**Computed mean nearest-neighbour distance and Debye temperature of crystals that contain indium**

We calculate the mean nearest-neighbour distance and Debye temperature of 9 crystals that contain indium with PBE, using the unnamed code, and collect the results below.

```json
[
  {"crystal": "KIn2AgSe4", "structure": "I-4", "mean nearest-neighbour distance (Å)": 2.7085, "elastic Debye temperature (K)": 116},
  {"crystal": "AlIn", "structure": "R-3m", "mean nearest-neighbour distance (Å)": 3.1070, "elastic Debye temperature (K)": 120},
  {"crystal": "InAg3", "structure": "Cu3Au type", "mean nearest-neighbour distance (Å)": 2.9955, "elastic Debye temperature (K)": 185},
  {"crystal": "Ga4In2As3P3", "structure": "Cm", "mean nearest-neighbour distance (Å)": 2.4510, "elastic Debye temperature (K)": 323},
  {"crystal": "ScAlIn2N4", "structure": "Cm", "mean nearest-neighbour distance (Å)": 2.0199, "elastic Debye temperature (K)": 460},
  {"crystal": "GaInO3", "structure": "R3m", "mean nearest-neighbour distance (Å)": 2.0142, "elastic Debye temperature (K)": 483},
  {"crystal": "ScInO3", "structure": "R32", "mean nearest-neighbour distance (Å)": 2.1146, "elastic Debye temperature (K)": 500},
  {"crystal": "Ga3InN4", "structure": "P-43m", "mean nearest-neighbour distance (Å)": 2.0071, "elastic Debye temperature (K)": 525},
  {"crystal": "MgAlInO4", "structure": "R3m", "mean nearest-neighbour distance (Å)": 1.9609, "elastic Debye temperature (K)": 551}
]
```

- MgAlInO4 tops the table in Debye temperature with 551 K. KIn2AgSe4 sits at the bottom with 116 K.
- Crystals with a higher Debye temperature mostly have a smaller mean nearest-neighbour distance.
- AlIn and KIn2AgSe4 go the other way. AlIn has the higher Debye temperature, 120 K against 116 K, and still its mean nearest-neighbour distance is larger, 3.1070 Å against 2.7085 Å.
- The 3 crystals that contain oxygen have a mean Debye temperature of 511 K, the others 288 K.